### Crystals that contain hydrogen: density and volume per atom

This page collects 8 crystals that contain hydrogen together with their density and volume per atom, which we calculated with PET-MAD-S 1.6+D3(BJ) using UPET 0.3.1. Note on the columns: the mean atomic mass follows from the formula alone and does not depend on the calculations.

```
crystal,density (g/cm³),mean atomic mass (u),volume per atom (Å³)
HgH4C3Br2N (P-1),4.118,38,15.2
LuAuH2F2 (R3m),7.883,69,14.5
TeH2O3 (P1),4.545,30,10.8
H5C9SClO (P-1),1.723,12,11.2
Ba2H3Se6N (P-62m),4.457,64,23.8
H4CN2O (P2_12_12),1.512,8,8.2
CdH2O2 (P-3m1),4.977,29,9.8
H4CSN2 (Pnma),1.510,10,10.5
```

The mean atomic mass and the volume per atom broadly move together here, with a higher mean atomic mass typically paired with a larger volume per atom. The tendency does not hold for LuAuH2F2 and HgH4C3Br2N. Although the mean atomic mass of LuAuH2F2 is higher (69 u against 38 u), its volume per atom is smaller than that of HgH4C3Br2N (14.5 Å³ against 15.2 Å³). The volume per atom ranges from 8.2 Å³ for H4CN2O up to 23.8 Å³ for Ba2H3Se6N.